## Work function and surface energy, films with (110) faces

The work function and surface energy of 9 films with (110) faces were calculated with PBEsol, using VASP, and are given in the table.

```
crystal	crystal structure	film	work function (eV)	surface energy (J/m²)
MnCo(110)	CsCl type	4.0 Å	4.8	2.78
Nb(110)	bcc	9.3 Å	4.6	2.30
Ti2AlRu(110)	P4/mmm	8.8 Å	4.6	2.02
ScVAl2(110)	Pmmm	6.9 Å	3.9	1.58
ThS(110)	rock salt	6.0 Å	3.1	1.41
IrSn2(110)	fluorite	9.0 Å	4.7	1.09
Ni2SiGe(110)	Pmm2	9.0 Å	4.8	0.97
InP(110)	rock salt	5.8 Å	4.7	0.87
CaCd(110)	CsCl type	8.0 Å	3.3	0.72
```

Of all entries, MnCo(110) has the highest surface energy, 2.78 J/m², and CaCd(110) the lowest surface energy, 0.72 J/m². Between surface energy and work function the table shows no evident link.